A table of films with (100) faces with their electron affinity and minimum direct gap

Using Quantum ESPRESSO with PBE, the electron affinity and minimum direct gap were calculated for each of 13 films with (100) faces, and the table records the results.

| crystal | crystal structure | film | electron affinity (eV) | minimum direct gap (eV) |
|---|---|---|---|---|
| Sc5AlN6(100) | C2/m | 6.7 Å | 2.79 | 0.491 |
| In3SbAs2(100) | Imm2 | 8.9 Å | 4.03 | 0.748 |
| Zn3SO2(100) | Imm2 | 5.2 Å | 4.12 | 1.957 |
| GeO2(100) | rutile | 4.5 Å | 6.12 | 2.605 |
| In5AsP4(100) | I-4m2 | 8.5 Å | 4.06 | 1.065 |
| GaIn2Sb3(100) | I-4m2 | 4.6 Å | 4.03 | 0.750 |
| SiGe2(100) | C2/m | 6.0 Å, H-capped | 3.15 | 1.516 |
| AlGaO3(100) | C2/m | 17.9 Å | 3.96 | 3.166 |
| Si2Sn(100) | C2/m | 6.2 Å, H-capped | 3.75 | 1.086 |
| TiO2(100) | P4_2/mnm | 4.6 Å | 4.76 | 3.203 |
| Te5Se(100) | P2 | 5.8 Å | 4.71 | 0.749 |
| Sr2ZnCdP2F2(100) | – | 8 Å, Cd at the surface | 3.05 | 0.469 |
| SrBr2(100) | Pnma | 5.8 Å | 2.36 | 4.556 |

Reading down the column, we found the largest electron affinity for GeO2(100) (6.12 eV) and the smallest electron affinity for SrBr2(100) (2.36 eV). Knowing the minimum direct gap of a crystal in this set did not tell us much about its electron affinity. We split the table into the 4 crystals that contain oxygen and the others. The mean electron affinity was 4.74 eV for the first group and 3.55 eV for the second.